For 14 crystals of space group P-3m1, the effective electron mass and effective hole mass were calculated with LDA, using GPAW 26.7.0, and are collected in the table that follows. The geometries were not optimized anew: they had been relaxed beforehand with PBE+D3(BJ). The mean atomic mass in the table is not a result of the calculations. It follows directly from the chemical formula.

| crystal | electron mass (mₑ) | hole mass (mₑ) | mean atomic mass (u) |
|---|---|---|---|
| Sn3PbI8 | 0.273 | 0.6 | 131.5 |
| W2Se3S | 0.488 | 0.8 | 106.1 |
| WSeS | 0.487 | 0.8 | 98.3 |
| Mo2TeSe3 | 0.657 | 1.0 | 92.7 |
| In2SeS | 0.076 | 0.1 | 85.2 |
| Mo2Se3S | 0.569 | 0.9 | 76.8 |
| SnSeS | 0.298 | 0.7 | 76.6 |
| ZrHf3S8 | 0.524 | 0.7 | 73.6 |
| HfSn4S10 | 0.467 | 0.9 | 64.9 |
| Y2SeS2 | 0.894 | 1.3 | 64.2 |
| ZrSn4S10 | 0.537 | 0.9 | 59.1 |
| TiSn2S6 | 0.865 | 0.9 | 53.1 |
| Pd3P2S8 | 1.031 | 1.2 | 49.1 |
| Mg4H2O5 | 0.403 | 1.1 | 16.3 |

Among these crystals, Y2SeS2 has the largest effective hole mass and In2SeS the smallest. In most cases, the crystals whose effective electron mass is larger are also those whose effective hole mass is larger. Consider, as a counterexample, ZrHf3S8 and Mg4H2O5. The effective electron mass is 0.524 mₑ for ZrHf3S8 and 0.403 mₑ for Mg4H2O5, whereas the effective hole mass is 0.7 mₑ and 1.1 mₑ, so the effective hole mass of ZrHf3S8 is smaller despite its larger effective electron mass.